Calculated values of the elastic constant C12, mean nearest-neighbour distance and minimum direct gap are presented for 11 crystals of space group P3m1. The calculations were carried out with CP2K at the rev-vdW-DF2 level. The mean atomic mass is not a calculated quantity but follows directly from the chemical formula.

| crystal | C12 (GPa) | mean atomic mass (u) | mean nearest-neighbour distance (Å) | minimum direct gap (eV) |
|---|---|---|---|---|
| ScInN2 | 115.40 | 47 | 2.124 | 1.35 |
| PtSnS4 | 44.07 | 74 | 2.514 | 1.34 |
| SiSeS | 41.69 | 46 | 2.395 | 1.41 |
| ZnCd3Te4 | 31.17 | 114 | 2.793 | 0.43 |
| Ag2PbPI | 30.07 | 116 | 2.714 | 0.84 |
| HfSnS4 | 29.78 | 71 | 2.578 | 1.69 |
| Ag2PbSbI | 29.44 | 134 | 2.922 | 0.75 |
| Ag2PbBiI | 28.44 | 152 | 2.989 | 0.49 |
| Zr2Se3S | 25.28 | 75 | 2.654 | 0.85 |
| K2Sn2SbP | 15.40 | 78 | 3.012 | 0.31 |
| K2Pb2SbP | 13.97 | 108 | 3.064 | 0.42 |

A higher elastic constant C12 is, for the most part, accompanied by a smaller mean nearest-neighbour distance. One exception is ZnCd3Te4 relative to HfSnS4. The elastic constant C12 is 31.17 GPa for ZnCd3Te4 and 29.78 GPa for HfSnS4, but the mean nearest-neighbour distance of ZnCd3Te4, 2.793 Å, is larger than the 2.578 Å of HfSnS4. ScInN2 shows the highest elastic constant C12 of the set (115.40 GPa). At the other end lies K2Pb2SbP, with 13.97 GPa.

Calculations of this sort leave open whether every crystal here can be made, and some remain purely theoretical.